## Sheets that contain tin: minimum direct gap, layer spacing, mean nearest-neighbour distance and ionisation energy

The table lists the minimum direct gap, layer spacing, mean nearest-neighbour distance and ionisation energy of 8 sheets that contain tin, calculated with PBE+D3(BJ) in Quantum ESPRESSO.

\begin{tabular}{lrrrrr}
\hline
crystal & form & minimum direct gap (eV) & layer spacing (Å) & mean nearest-neighbour distance (Å) & ionisation energy (eV) \\
\hline
SnO2 & parallel, O over O & 2.9 & 5.206 & 2.116 & 8.25 \\
SnS2 & parallel, S over Sn & 1.6 & 5.942 & 2.583 & 6.74 \\
GeSn3S8 & 2 layers & 1.2 & 5.806 & 2.514 & 6.58 \\
GeSnS4 & 2 layers & 1.1 & 5.780 & 2.462 & 6.46 \\
SnSe2 & parallel, Se over Sn & 0.7 & 6.217 & 2.729 & 5.95 \\
SnPbI4 & 3 layers & 2.0 & 6.991 & 3.198 & 5.87 \\
BaSnF4 & 2 layers & 3.4 & 10.929 & 2.347 & 5.56 \\
Sn2BrN & 2 layers & 0.5 & 10.922 & 2.386 & 5.29 \\
\hline
\end{tabular}

The ionisation energy ranges from 5.29 eV for Sn2BrN to 8.25 eV for SnO2. In general, the layer spacing is smaller where the ionisation energy is higher. SnS2 departs from this tendency: its ionisation energy is higher than that of GeSnS4 (6.74 eV against 6.46 eV), yet its layer spacing is larger (5.942 Å against 5.780 Å).